Calculated band gaps for a set of crystals that contain lead

Gathered in the table are 7 crystals that contain lead, together with their band gaps as calculated with Quantum ESPRESSO using PBE. Structural relaxation preceded the calculations and was performed with PBEsol. The mean atomic mass given in the table is not a calculated result but follows directly from the chemical formula.

```
crystal             mean atomic mass (u)  band gap (eV)
Si2Ge2PbC (P3m1)                      70            0.0
FePb2BiO6 (Fm-3m)                     78            0.0
Pt6Si2Pb (P-62m)                     159            0.0
CsPbI3 (Amm2)                        144            1.4
ZrHfPb2O6 (P4/mmm)                    78            2.5
BaZr2PbO6 (P4/mmm)                    62            3.4
PbClF (P4/nmm)                        87            3.5
```

Within this table, the band gap and the mean atomic mass show no clear relation to each other.